**Calculated extinction coefficient at 193 nm, refractive index at 193 nm and reflectance at 589 nm for crystals that contain calcium**

Below are extinction coefficient at 193 nm, refractive index at 193 nm and reflectance at 589 nm of 8 crystals that contain calcium. All values come from r2SCAN (shifted to the r2SCAN0 gap) calculations run in VASP. Caveat: the calculations say nothing on whether all these crystals can be made, and some are paper crystals only.

```
crystal	structure	extinction coefficient at 193 nm	refractive index at 193 nm	reflectance at 589 nm (%)
CaF2	fluorite	0.0	1.473	3.0
CaHF	half-Heusler	0.0	1.803	4.9
Ca4H7F	P-43m	1.1	2.373	8.0
CaH2	fluorite	1.2	2.254	8.7
CaAg2SiS4	I222	1.3	2.776	16.2
Ca2AgAu3Si2S8	P2	1.6	2.648	16.4
CaAu2SiS4	I222	1.6	2.559	16.4
CaAgAuSiS4	C2	1.6	2.754	16.4
```

The mean reflectance at 589 nm is 16.3 % among the 4 crystals that contain sulfur and 6.2 % among the rest. Where the extinction coefficient at 193 nm is higher, the reflectance at 589 nm is higher in most cases.